# Comparing minimum direct gaps across crystals of space group P-43m

Here we have calculated the minimum direct gaps for 8 crystals of space group P-43m, using WC as the method and Elk as the program, and collected the results in a table. The geometry of each crystal was taken from a previous relaxation, which used PBEsol as its method. The values of mean atomic mass are not outcomes of the calculations but follow from the formula of each crystal.

| crystal | minimum direct gap (eV) | mean atomic mass (u) |
|---|---|---|
| AlB3N4 | 3.492 | 14.43 |
| InB3N4 | 3.394 | 25.41 |
| Li3NbS4 | 3.075 | 30.25 |
| Zr3TiO8 | 3.428 | 37.46 |
| Zr3HfO8 | 4.161 | 48.35 |
| NbCu3S4 | 2.092 | 51.47 |
| AlIn3N4 | 0.507 | 53.43 |
| NbAg3S4 | 1.988 | 68.09 |

Reading down the column, we find that the minimum direct gap is largest for Zr3HfO8, at 4.161 eV, and smallest for AlIn3N4, at 0.507 eV. The minimum direct gap and the mean atomic mass generally move in opposite directions here: where the minimum direct gap is larger, the mean atomic mass is usually lower.

Not every pair follows the trend, however. Zr3HfO8 has a larger minimum direct gap than InB3N4, with 4.161 eV compared with 3.394 eV, but its mean atomic mass of 48.35 u is higher than the 25.41 u of InB3N4. The minimum direct gap of AlB3N4 (3.492 eV) is almost equal to that of Zr3TiO8 (3.428 eV), and yet their values of mean atomic mass are clearly apart: 14.43 u for AlB3N4 and 37.46 u for Zr3TiO8.